This table gives the Young's modulus, Poisson's ratio and density of 19 crystals that contain sulfur. All values were calculated with WC using SIESTA.

| crystal | Young's modulus (GPa) | Poisson's ratio | density (g/cm³) |
|---|---|---|---|
| ZnSnS2 (R-3m) | 78 | 0.337 | 5.20 |
| CdHgSeS (P3m1) | 35 | 0.401 | 6.44 |
| Li2S (P6_3/mmc) | 61 | 0.277 | 1.82 |
| CuAsS2 (P3m1) | 88 | 0.338 | 4.64 |
| InTlAg2S4 (I-4) | 38 | 0.398 | 5.56 |
| Al2S3 (R-3c) | 144 | 0.264 | 2.87 |
| BaS2 (C2/c) | 37 | 0.350 | 3.90 |
| Zn3TeS2 (I-4m2) | 67 | 0.330 | 4.79 |
| RbYS2 (R-3m) | 72 | 0.240 | 3.72 |
| Hg3TeS2 (I-4m2) | 39 | 0.388 | 7.68 |
| Pb2SeS (P4/mmm) | 77 | 0.271 | 7.88 |
| Li8SeS3 (Pm-3m) | 70 | 0.185 | 1.97 |
| Zn4TeSe2S (Pmm2) | 66 | 0.324 | 5.14 |
| AlInS3 (R3c) | 103 | 0.304 | 4.03 |
| Zn3CdSeS3 (P3m1) | 62 | 0.349 | 4.65 |
| ZnHgS2 (P6_3mc) | 45 | 0.385 | 6.08 |
| Pb4Se3S (Pm-3m) | 78 | 0.269 | 8.03 |
| Sn3Te2S (P-3m1) | 78 | 0.254 | 6.14 |
| Cd3TeS2 (I-4m2) | 39 | 0.380 | 5.26 |

As a rule, though with some exceptions, I find a lower Poisson's ratio for crystals whose Young's modulus is higher. This does not hold for AlInS3 and Li8SeS3. Although the Young's modulus of AlInS3 is higher (103 GPa compared with 70 GPa), its Poisson's ratio of 0.304 is higher than the 0.185 of Li8SeS3. The Young's modulus ranges from 35 GPa for CdHgSeS to 144 GPa for Al2S3.